Crystals of four elements, with calculated shear modulus, density, elastic constant C33 and volume per atom

The data cover 9 crystals of four elements. Their shear modulus, density, elastic constant C33 and volume per atom were computed in UPET at the PET-MAD-S 1.6 level. The calculations cover crystals that may never have been made. Some of them exist only on paper.

| crystal | structure | shear modulus (GPa) | density (g/cm³) | C33 (GPa) | volume per atom (Å³) |
|---|---|---|---|---|---|
| Al2CuSiN4 | P-6m2 | 88 | 4.23 | 275 | 9.9 |
| Zr2TiNbN4 | P-6m2 | 178 | 7.12 | 572 | 11.1 |
| B4As2PN | R3m | 85 | 4.39 | 452 | 11.3 |
| Y2Sc5InN8 | P4/mmm | 135 | 5.27 | 357 | 12.4 |
| ZrTiCS | R3m | 109 | 5.38 | 313 | 14.1 |
| TaWMoP3 | P3m1 | 121 | 10.30 | 420 | 14.9 |
| In4Sb2AsP | R3m | 22 | 5.44 | 95 | 30.8 |
| AlGa2In3Sb6 | P3m1 | 25 | 5.36 | 95 | 32.0 |
| CaAl4PbTe8 | P422 | 14 | 5.06 | 73 | 32.3 |

Among these crystals, the elastic constant C33 is highest for Zr2TiNbN4 (572 GPa). It is lowest for CaAl4PbTe8 (73 GPa). The shear modulus and the elastic constant C33 tend to rise together. Where the shear modulus is higher, the elastic constant C33 is mostly higher too. Y2Sc5InN8 and B4As2PN go against this tendency. Y2Sc5InN8 has the higher shear modulus of the two (135 GPa against 85 GPa). Yet its elastic constant C33 is lower (357 GPa against 452 GPa). A mean elastic constant C33 of 148 GPa holds for the 3 crystals that contain aluminium. The remaining crystals give a mean of 368 GPa.